### Table of effective hole masses for crystals that contain germanium

Using VASP, I obtained the effective hole masses of 12 crystals that contain germanium at the mBJ level. These calculated values are listed in the table. The structures used here had been relaxed with r2SCAN in advance. The mean atomic mass is given for reference and comes from the chemical formula, not from any calculation.

| crystal | hole mass (mₑ) | mean atomic mass (u) |
|---|---|---|
| Mg2Ag4GeSnSe8 (C2) | 0.6 | 81 |
| MgCdGePbO6 (R3) | 2.0 | 51 |
| Mg2GeSnO6 (R3) | 2.2 | 34 |
| Rb2GePbO4 (C2) | 3.6 | 64 |
| Mg2SiGeO6 (Cm) | 3.6 | 25 |
| Y2Ge2O7 (C2/c) | 3.1 | 40 |
| HfSi2GeO8 (P-1) | 1.8 | 36 |
| BeCdGe2As4 (I-4) | 0.2 | 71 |
| Ag2GePbSe4 (Ama2) | 0.8 | 101 |
| ZrHfGe2O8 (P2) | 2.0 | 45 |
| Ge3PbO8 (C2/m) | 1.8 | 46 |
| Ge2Bi2S5 (Cm) | 0.5 | 80 |

Crystals with a larger effective hole mass tend to have a lower mean atomic mass, although the trend is not strict. An exception is Rb2GePbO4: its effective hole mass of 3.6 mₑ is larger than that of HfSi2GeO8 (1.8 mₑ), but its mean atomic mass is higher, 64 u compared with 36 u.